Calculated Young's modulus and mean nearest-neighbour distance of crystals of three elements

The table lists the Young's modulus and mean nearest-neighbour distance of 21 crystals of three elements, as calculated with PET-MAD-S 1.6+D3(BJ) in UPET.

```
crystal                     Young's modulus (GPa)  mean nearest-neighbour distance (Å)
Si2SnN4 (Imma)                             477.97                                1.857
B2PN (Pmc2_1)                              471.99                                1.696
Sc4InN5 (C2/m)                             350.46                                2.217
Al4RuOs (C2/m)                             308.76                                2.580
TaSbO5 (Pm)                                182.42                                1.918
WMoO4 (Cm)                                 176.82                                2.013
ZrSiSe (P4/nmm)                            160.17                                2.681
MgZn3F8 (Immm)                             119.44                                1.994
Al5As3P2 (Imm2)                            108.58                                2.392
Al3As2P (Cm)                               107.29                                2.399
Ga3In2As5 (C2)                              87.28                                2.482
Ga2TeSe (P3m1)                              45.28                                2.498
Rb2KF3 (C2/c)                               42.07                                2.706
GaIn5Se6 (Cm)                               40.47                                2.594
MgZnCl4 (C2/m)                              35.93                                2.469
Hg4TeSe3 (P-43m)                            32.61                                2.697
Cd3Br2Cl4 (P-1)                             27.96                                2.663
CsSnCl3 (cubic perovskite)                  27.57                                2.997
CdHgCl4 (C2/m)                              22.83                                2.651
HfTiS4 (I-4)                                21.23                                2.283
CaPb3I8 (P-3m1)                             16.40                                3.178
```

On the whole, a larger mean nearest-neighbour distance goes together with a lower Young's modulus in this table. The tendency does not hold for every pair. For ZrSiSe, the mean nearest-neighbour distance is larger than for HfTiS4 (2.681 Å and 2.283 Å), but the Young's modulus is higher (160.17 GPa and 21.23 GPa). Similarly, Al4RuOs and Al5As3P2 do not conform. The mean nearest-neighbour distance of Al4RuOs, 2.580 Å, is larger than the 2.392 Å of Al5As3P2. Even so, the Young's modulus of Al4RuOs (308.76 GPa) is higher than that of Al5As3P2 (108.58 GPa). The Young's modulus is highest for Si2SnN4, at 477.97 GPa, and lowest for CaPb3I8, at 16.40 GPa. For Al4RuOs and GaIn5Se6, the mean nearest-neighbour distance is nearly equal (2.580 Å and 2.594 Å), while the Young's modulus differs markedly (308.76 GPa and 40.47 GPa). The mean Young's modulus is 433.47 GPa for the 3 crystals that contain nitrogen and 86.84 GPa for the others.